Below are the minimum direct gaps of 6 crystals of space group Cm. The values are results of rSCAN calculations carried out with VASP 6.6.1. The calculations used crystal structures relaxed with PBE+D3(BJ). Values of the mean atomic mass follow from the composition and were not obtained from the calculations.

| crystal | mean atomic mass (u) | minimum direct gap (eV) |
|---|---|---|
| AlGaIn2Se6 | 80.02 | 1.589 |
| Mo4Se7S | 80.72 | 1.257 |
| ScSb3Te5Se | 112.72 | 0.604 |
| W3MoTe4Se4 | 122.81 | 0.928 |
| BiSb3Te5Se | 129.12 | 0.189 |
| GeSnBi4Te8 | 146.29 | 0.214 |

Crystals with a higher mean atomic mass mostly have a smaller minimum direct gap. This does not hold for W3MoTe4Se4 and ScSb3Te5Se: W3MoTe4Se4 has the higher mean atomic mass of the two, 122.81 u compared with 112.72 u, while its minimum direct gap of 0.928 eV is larger than the 0.604 eV of ScSb3Te5Se. With 1.589 eV, AlGaIn2Se6 has the largest minimum direct gap in the table, while BiSb3Te5Se has the smallest, 0.189 eV.